## Results for crystals that contain molybdenum: density of states near the Fermi level, formation energy, minimum optical phonon frequency and maximum zone-centre phonon frequency without LO shift

We calculated the density of states near the Fermi level, formation energy, minimum optical phonon frequency and maximum zone-centre phonon frequency without LO shift of 6 crystals that contain molybdenum with RPBE, using SIESTA, and the results are given below.

<table>
<tr><th>crystal</th><th>structure</th><th>DOS within 0.2 eV of the Fermi level (states/eV per atom)</th><th>formation energy (eV/atom)</th><th>min. optical phonon at Γ (cm⁻¹)</th><th>max. phonon at Γ, no LO shift (cm⁻¹)</th></tr>
<tr><td>MoSiC2</td><td>P-4m2</td><td>0.70</td><td>0.3851</td><td>204.16</td><td>699.5</td></tr>
<tr><td>Al2Mo</td><td>CdI2 type</td><td>0.58</td><td>-0.1422</td><td>50.79</td><td>396.6</td></tr>
<tr><td>YMoSi</td><td>P4/nmm</td><td>0.84</td><td>-0.5299</td><td>123.49</td><td>329.6</td></tr>
<tr><td>NbMo7</td><td>C2/m</td><td>0.58</td><td>-0.0474</td><td>140.51</td><td>263.7</td></tr>
<tr><td>TaMo7</td><td>C2/m</td><td>0.56</td><td>-0.0646</td><td>135.23</td><td>254.6</td></tr>
<tr><td>TaWMo2</td><td>P2/m</td><td>0.42</td><td>-0.0852</td><td>141.51</td><td>231.3</td></tr>
</table>

As a tendency, crystals with a higher formation energy also showed a higher minimum optical phonon frequency. Al2Mo and YMoSi went against this. Al2Mo had the higher formation energy, -0.1422 eV/atom against -0.5299 eV/atom, but its minimum optical phonon frequency, 50.79 cm⁻¹, was lower than the 123.49 cm⁻¹ of YMoSi. For minimum optical phonon frequency, the extremes were MoSiC2 at 204.16 cm⁻¹ and Al2Mo at 50.79 cm⁻¹.